Minimum optical phonon frequency, Young's modulus and elastic constant C12 of crystals that contain europium

Here we list 16 crystals that contain europium together with their minimum optical phonon frequency, Young's modulus and elastic constant C12. The values are results of MACE-MPA-0 calculations that we run in MACE 0.3.16.

| crystal | structure | min. optical phonon at Γ (cm⁻¹) | Young's modulus (GPa) | C12 (GPa) |
|---|---|---|---|---|
| Eu2TiSnO6 | P4/mmm | -43.9 | 230 | 94.3 |
| BaEuTi2O6 | P4/mmm | -96.1 | 243 | 119.0 |
| EuPdRuAs2 | P4/nmm | 55.4 | 107 | 84.7 |
| SrEuTi2O6 | P4/mmm | -28.6 | 263 | 107.0 |
| Eu2ZnAl3 | R-3m | 99.3 | 105 | 20.4 |
| EuZn2SeC | P3m1 | 75.8 | 92 | 49.0 |
| Eu2ZrTiO6 | P4/mmm | -107.2 | 232 | 92.2 |
| EuTi2PbO6 | P4/mmm | -96.2 | 245 | 116.8 |
| Eu3CdO4 | Pm-3m | 85.1 | 140 | 53.5 |
| LaEuO3 | P3m1 | 86.7 | 97 | 95.9 |
| EuZnS2 | R-3m | 40.2 | 42 | 59.1 |
| EuGaRu2As | I4mm | 67.0 | 123 | 67.8 |
| Eu2TeS | P4/mmm | 37.4 | 66 | 34.8 |
| EuPdSb | P6_3/mmc | -41.4 | 57 | 88.8 |
| EuTiSO2 | P4/mmm | -192.8 | 182 | 135.6 |
| SrEu3O4 | Pm-3m | 94.6 | 146 | 46.9 |

The minimum optical phonon frequency ranges from -192.8 cm⁻¹ for EuTiSO2 to 99.3 cm⁻¹ for Eu2ZnAl3. As a rule, where the minimum optical phonon frequency is higher, the elastic constant C12 is lower.

One departure is seen for LaEuO3, whose minimum optical phonon frequency of 86.7 cm⁻¹ is higher than the 37.4 cm⁻¹ of Eu2TeS, while its elastic constant C12 of 95.9 GPa is higher than the 34.8 GPa of Eu2TeS. A mean minimum optical phonon frequency of -94.1 cm⁻¹ holds for the 6 crystals that contain titanium, against 60.0 cm⁻¹ for the remaining ones.

Negative frequencies in the table mark imaginary modes. When one appears, the structure is not stable as given.